## Calculated electronic permittivity, static permittivity, minimum optical phonon frequency and effective electron mass of crystals of space group R-3

Calculations with PBE in VASP 6.6.1 provide the electronic permittivity, static permittivity, minimum optical phonon frequency and effective electron mass of 7 crystals of space group R-3, which are set out in the table below.

| crystal | electronic relative permittivity | static relative permittivity | min. optical phonon at Γ (cm⁻¹) | electron mass (mₑ) |
|---|---|---|---|---|
| RbAsF6 | 1.870 | 5 | 41 | 1.1 |
| CdSnF6 | 2.241 | 6 | 85 | 0.5 |
| Na2MgC2O6 | 2.475 | 8 | 91 | 1.2 |
| Li6TeO6 | 3.055 | 9 | 173 | 0.8 |
| MgSnB2O6 | 3.382 | 9 | 208 | 0.7 |
| Li8PbO6 | 3.727 | 13 | 162 | 0.7 |
| CdTiO3 | 5.698 | 24 | 105 | 2.2 |

The highest minimum optical phonon frequency in the table is found for MgSnB2O6, namely 208 cm⁻¹, and the lowest for RbAsF6, namely 41 cm⁻¹. There is a general tendency for the electronic permittivity to increase along with the minimum optical phonon frequency: a higher minimum optical phonon frequency usually goes together with a higher electronic permittivity. An exception can be seen in Li6TeO6 compared with CdTiO3, since Li6TeO6 has a higher minimum optical phonon frequency (173 cm⁻¹ as opposed to 105 cm⁻¹) but a lower electronic permittivity (3.055 as opposed to 5.698).